Calculations with the unnamed plane-wave code at the r2SCAN+rVV10 level have now been completed for 13 sulfur-doped crystals, and the table gives their distance to the site's neighbours and substitution energy.

```
crystal	crystal structure	defect	mean distance to neighbours (Å)	substitution energy (eV)
NiBr2	–	S-doped, sheet, cell of 36 atoms	2.2862	1.79
Ge2Sb2Te5	P-3m1	S-doped, cell of 36 atoms	3.0719	-0.15
LiNbO3	R-3	S-doped, cell of 40 atoms	2.3891	3.58
BN	wurtzite	S-doped, cell of 72 atoms	1.7851	9.07
InSe	R3m	S-doped, cell of 28 atoms	2.5369	-0.17
PbO2	Pbcn	S-doped, cell of 24 atoms	2.5015	2.49
MnCN2	R-3m	S-doped, cell of 32 atoms	1.5829	2.90
BaCd2P2	P-3m1	S-doped, cell of 30 atoms	2.8021	-0.46
RuO2	Pa-3	S-doped, cell of 48 atoms	2.1271	2.55
InCuO2	R-3m	S-doped, cell of 28 atoms	2.0118	2.40
CaV2O6	C2/m	S-doped, cell of 54 atoms	2.0623	2.83
GeSb2Te4	R3m	S-doped, cell of 28 atoms	2.6828	-0.09
CdTe	wurtzite	S-doped, cell of 36 atoms	2.5812	-0.46
```

Crystals with a larger distance to the site's neighbours mostly have a lower substitution energy, though not in every case. Against this trend, S-doped LiNbO3 has a larger distance to the site's neighbours than S-doped InCuO2 (2.3891 Å and 2.0118 Å), but its substitution energy of 3.58 eV is higher than the 2.40 eV of S-doped InCuO2. At 3.0719 Å, the distance to the site's neighbours of S-doped Ge2Sb2Te5 is the largest in the set, while S-doped MnCN2 comes lowest with 1.5829 Å. Of the crystals listed, 3 contain tellurium. Their mean distance to the site's neighbours is 2.7786 Å, while the remaining ones average 2.2085 Å. Here the defects carry no charge, and the energies assume exchange of atoms with the pure elements.